For each of 15 crystals that contain aluminium, the shear modulus and elastic constant C33 were calculated with MACE-MPA-0 in MACE and entered in the table below.

| crystal | shear modulus (GPa) | C33 (GPa) |
|---|---|---|
| CaAlCdSi2 (P3m1) | 26.15 | 89 |
| Zn4Al7Ga (R3m) | 23.08 | 99 |
| AlIn2Sb2N (P3m1) | 13.76 | 101 |
| AlSbAsN (P3m1) | 18.01 | 109 |
| AlGa2P3 (P3m1) | 41.79 | 156 |
| TaAl2Ni (I-4m2) | 48.90 | 189 |
| Al4CuRu (I422) | 50.02 | 192 |
| Nb2Al3Co3 (P-4m2) | 44.64 | 194 |
| VAlN2 (P-4m2) | 41.97 | 238 |
| Al4NiRhMo2 (R-3m) | 52.76 | 307 |
| Mn2AlInCo4 (R-3m) | 81.30 | 313 |
| AlInFe2Co4 (R-3m) | 81.44 | 326 |
| TaAlC2 (P4/mmm) | 117.97 | 400 |
| Sc3Al2N5 (I4/mmm) | 143.16 | 403 |
| AlW2 (P4_2/mnm) | 96.67 | 469 |

AlW2 shows the highest elastic constant C33 in the table (469 GPa), CaAlCdSi2 the lowest (89 GPa). The elastic constant C33 and the shear modulus broadly go together: crystals whose elastic constant C33 is higher mostly have a higher shear modulus.

An exception is AlIn2Sb2N: its elastic constant C33 is higher than that of CaAlCdSi2 (101 GPa against 89 GPa), yet its shear modulus is lower (13.76 GPa against 26.15 GPa). Another exception is found for VAlN2 and TaAl2Ni. The elastic constant C33 of VAlN2 (238 GPa) is higher than that of TaAl2Ni (189 GPa), whereas the shear modulus of VAlN2, at 41.97 GPa, is lower than the 48.90 GPa obtained for TaAl2Ni.